# Defect formation energy and maximum gap near the Fermi level across point defects in crystals that contain oxygen

The table lists the defect formation energy and maximum gap near the Fermi level of 10 point defects in crystals that contain oxygen, calculated with r2SCAN+rVV10 in the unnamed code.

| crystal | crystal structure | defect | defect formation energy (eV) | max. gap near the Fermi level (eV) |
|---|---|---|---|---|
| ZrHfO4 | I4_1/a | Zr-on-Hf antisite, cell of 24 atoms | 0.1 | 4.789 |
| LaY3O6 | P3m1 | O interstitial, cell of 31 atoms | 0.6 | 4.260 |
| BaSnP2O8 | C2/m | O vacancy (site 2 of 3), cell of 35 atoms | 4.3 | 4.169 |
| HfTiPb2O6 | P4mm | O interstitial, cell of 31 atoms | 1.2 | 3.111 |
| Y2ScAlO6 | R3 | O vacancy (next to 1 Al, 1 Sc and 2 Y), cell of 39 atoms | 7.1 | 2.980 |
| Ge2SnO6 | C2 | Ge interstitial, cell of 37 atoms | 1.9 | 2.189 |
| Ba3Nb2ZnO9 | P-3m1 | O vacancy (next to 1 Nb and 1 Zn), cell of 29 atoms | 6.1 | 1.611 |
| Mg2ZnCdO4 | P4/mmm | F interstitial, cell of 33 atoms | -0.2 | 1.541 |
| BaAg2O2 | I4_1/amd | Ag interstitial, cell of 31 atoms | 2.3 | 1.308 |
| ZnO | P4_2/mnm | O interstitial, +3% biaxial strain in the (001) plane, cell of 33 atoms | 1.1 | 1.246 |

Of all entries, the O vacancy in Y2ScAlO6 has the highest defect formation energy (7.1 eV) and the F interstitial in Mg2ZnCdO4 the lowest defect formation energy (-0.2 eV). There is no clear link between maximum gap near the Fermi level and defect formation energy here. Defect energies are for neutral defects, with atoms exchanged with the pure elements.